### Density of states near the Fermi level and volume per atom of crystals that contain niobium

I ran AM05 calculations in Quantum ESPRESSO 7.5 for 9 crystals that contain niobium, and the table collects their density of states near the Fermi level and volume per atom. Mean atomic masses are not from the calculations but from the formulas.

```
crystal     structure  DOS within 0.2 eV of the Fermi level (states/eV per atom)  mean atomic mass (u)  volume per atom (Å³)
NbVC             P3m1                                                        0.6                  52.0                 12.21
ZrNbCN         P4/mmm                                                        0.4                  52.5                 11.41
NbRuN2          P-6m2                                                        0.9                  55.5                 10.26
TaNbN2          P-3m1                                                        0.3                  75.5                 10.60
Nb4N            Pm-3m                                                        0.9                  77.1                 15.38
Hf2NbC2N         P3m1                                                        0.3                  81.3                 11.57
NbWC             P3m1                                                        0.4                  96.3                 12.97
NbRu        CsCl type                                                        1.5                  97.0                 15.44
TaNb2     cubic Laves                                                        0.7                 122.3                 18.05
```

The largest volume per atom in the table belongs to TaNb2 (18.05 Å³), the smallest to NbRuN2 (10.26 Å³). Crystals with a higher mean atomic mass mostly have a larger volume per atom as well, though not in every case. One case against the trend: for TaNbN2 the mean atomic mass is 75.5 u and the volume per atom is 10.60 Å³, for NbVC the mean atomic mass is 52.0 u and the volume per atom is 12.21 Å³. The higher mean atomic mass here comes with the smaller volume per atom.